The table below lists the mean nearest-neighbour distance and work function of 18 films with (311) faces. All values were calculated with PBEsol in the unnamed code.

\begin{tabular}{lrrrr}
\hline
crystal & crystal structure & film & mean nearest-neighbour distance (Å) & work function (eV) \\
\hline
PtRh4(311) & – & 11 Å, Pt at the surface & 2.6416 & 5.42 \\
InPt3(311) & Cu3Au type & 6.0 Å & 2.6933 & 4.98 \\
VIr3(311) & Cu3Au type & 6.9 Å & 2.5256 & 4.86 \\
Ni3Si(311) & Cu3Au type & 6.3 Å & 2.2637 & 4.84 \\
Rh4Ru(311) & – & 11 Å, Ru at the surface & 2.5879 & 4.81 \\
Co3Rh(311) & Cu3Au type & 4.3 Å & 2.3577 & 4.79 \\
MnNi3(311) & Cu3Au type & 4.2 Å & 2.3377 & 4.77 \\
AlNi3(311) & Cu3Au type & 4.2 Å & 2.3565 & 4.75 \\
Pd3Sn(311) & Cu3Au type & 4.8 Å & 2.6439 & 4.73 \\
Cu3Pd(311) & Cu3Au type & 5.5 Å & 2.4860 & 4.70 \\
FeNi3(311) & Cu3Au type & 6.3 Å & 2.3754 & 4.70 \\
Cu(311) & fcc & 7.5 Å & 2.4542 & 4.64 \\
CoRh4(311) & – & 11 Å, Co at the surface & 2.5456 & 4.60 \\
MoO2(311) & fluorite & 8.9 Å & 1.9882 & 4.59 \\
GaFe3(311) & Cu3Au type & 6.5 Å & 2.4279 & 4.41 \\
Al3InPt2(311) & – & 7 Å, In at the surface & 2.5087 & 4.37 \\
Al3NiPt2(311) & – & 7 Å, Ni at the surface & 2.4528 & 4.30 \\
Mg2Ge(311) & antifluorite & 9.6 Å & 2.6503 & 4.04 \\
\hline
\end{tabular}

Knowing the work function of a crystal here does not say much about its mean nearest-neighbour distance. For the crystals that contain rhodium, 4 in total, the mean work function is 4.90 eV. For the rest it is 4.62 eV.